For 11 crystals that contain tellurium, the table gives the minimum direct gaps as we calculate them with TASK, using VASP. These calculations start from structures that we relax beforehand with r2SCAN+rVV10. The mean atomic mass does not come from the calculations: it follows from the formula.

| crystal | minimum direct gap (eV) | mean atomic mass (u) |
|---|---|---|
| Pb2TeSe (Pmn2_1) | 1.4 | 155.24 |
| GeBi2Te4 (R-3m) | 1.1 | 143.00 |
| Bi2Te2S (R-3m) | 1.1 | 141.04 |
| SnSb2Te4 (R-3m) | 0.6 | 124.66 |
| W4Te5S3 (Cm) | 1.2 | 122.46 |
| W2Te2SeS (P3m1) | 0.2 | 122.32 |
| MoTe2 (P6_3/mmc) | 1.1 | 117.05 |
| ScGe2BiTe5 (P3m1) | 0.8 | 115.24 |
| InGeTe3 (P-31m) | 1.4 | 114.05 |
| Sn2TeSe (Pmn2_1) | 1.4 | 111.00 |
| Ge2TeSe (Pmc2_1) | 1.3 | 87.96 |

The minimum direct gap does not follow the mean atomic mass in any clear way in this set. A close match in mean atomic mass (115.24 u for ScGe2BiTe5, 114.05 u for InGeTe3) does not carry over to the minimum direct gap, which is 0.8 eV for ScGe2BiTe5 and 1.4 eV for InGeTe3.